Crystals of space group R3m: elastic constant C13, transverse speed of sound and elastic constant C33

This table holds calculated elastic constant C13, transverse speed of sound and elastic constant C33 for 14 crystals of space group R3m. The method is PET-OMat-S, and the program is UPET 0.3.1.

| crystal | C13 (GPa) | transverse speed of sound (km/s) | C33 (GPa) |
|---|---|---|---|
| ZrTiNb2N4 | 219 | 3.97 | 373.3 |
| Nb3V3Ru2 | 173 | 2.89 | 282.5 |
| Hf2TaNbC2N2 | 172 | 3.49 | 433.1 |
| HfWSiC | 154 | 1.77 | 280.6 |
| Hf2Ti3C2N3 | 143 | 4.38 | 456.9 |
| ZrNbMoC2 | 130 | 3.72 | 352.4 |
| TiCoRu3Si10 | 106 | 3.06 | 278.6 |
| YNbCS | 95 | 3.70 | 234.6 |
| Fe2CoNi2 | 82 | 2.66 | 333.7 |
| ZrHfAl4C5 | 80 | 4.85 | 365.1 |
| GaAlN2 | 72 | 4.98 | 394.9 |
| Mg5Se4S | 31 | 2.29 | 77.8 |
| NbCu3Se3S | 23 | 2.12 | 58.2 |
| Cd5Te4Se | 23 | 1.57 | 62.3 |

Of all entries, GaAlN2 has the highest transverse speed of sound (4.98 km/s) and Cd5Te4Se the lowest (1.57 km/s). Crystals with a higher elastic constant C33 mostly have a higher transverse speed of sound as well. Against this tendency, the elastic constant C33 of Fe2CoNi2 exceeds that of YNbCS (333.7 GPa against 234.6 GPa), while its transverse speed of sound is lower: 2.66 km/s against 3.70 km/s. Averaged over the 3 crystals that contain selenium, the transverse speed of sound is 1.99 km/s. Over the remaining crystals it is 3.59 km/s.